Crystals of space group R3m: basal-plane Drude plasma energy and longitudinal speed of sound

The following table collects the basal-plane Drude plasma energy and longitudinal speed of sound for 14 crystals of space group R3m. Every entry comes from a calculation with PBEsol in the unnamed plane-wave code. As always with such calculations, they do not show whether all of these crystals can be made, and some have only been studied on paper.

```
crystal,basal-plane Drude plasma energy (eV),longitudinal speed of sound (km/s)
VWPC,4.391,6.34
HfVWC2,4.170,6.12
HfVN2,3.581,5.85
Ta2GaC,5.862,5.39
V2GaC,4.655,7.51
ZrVWC2,4.181,6.67
TaNbMoC2,5.255,6.76
InAuTe2,1.936,3.00
ZrHfC,4.225,4.99
TaMoN,4.845,5.66
NbVPC,4.621,7.72
ZrNbMoC2,3.927,7.20
HfVMoC2,3.915,6.60
ZrVC,4.408,6.26
```

Reading down the basal-plane Drude plasma energy column, Ta2GaC has the highest value at 5.862 eV, and InAuTe2 has the lowest at 1.936 eV. Comparing longitudinal speed of sound with basal-plane Drude plasma energy, we find no clear relation between the two in this table. If we pick out the 3 crystals that contain tantalum, their mean basal-plane Drude plasma energy is 5.321 eV, compared with 4.001 eV for the remaining ones.